**Elastic constant C13 and bulk modulus across crystals of space group R-3m that contain gold**

This table gives calculated elastic constant C13 and bulk modulus for 13 crystals of space group R-3m that contain gold. The calculations used PET-OMat-S and were run in UPET.

| crystal | C13 (GPa) | bulk modulus (GPa) |
|---|---|---|
| AgAu4 | 111.61 | 124 |
| AuIrTe2 | 56.54 | 79 |
| Cu6Au | 97.62 | 140 |
| AlInAu2O4 | 98.36 | 136 |
| AuIrSe2 | 70.64 | 92 |
| AuAsO2 | 100.97 | 104 |
| HfAu3 | 117.09 | 141 |
| Zr2FeAu3 | 110.95 | 139 |
| GaAuO2 | 92.24 | 151 |
| AuIrS2 | 88.41 | 113 |
| Al2In2CoAu | 56.09 | 71 |
| K5AuSb2 | 4.17 | 16 |
| Ni3Au | 116.38 | 179 |

The bulk modulus mostly goes up with the elastic constant C13. AgAu4 and GaAuO2 go against this. AgAu4 has the higher elastic constant C13 (111.61 GPa against 92.24 GPa), yet its bulk modulus is lower (124 GPa against 151 GPa).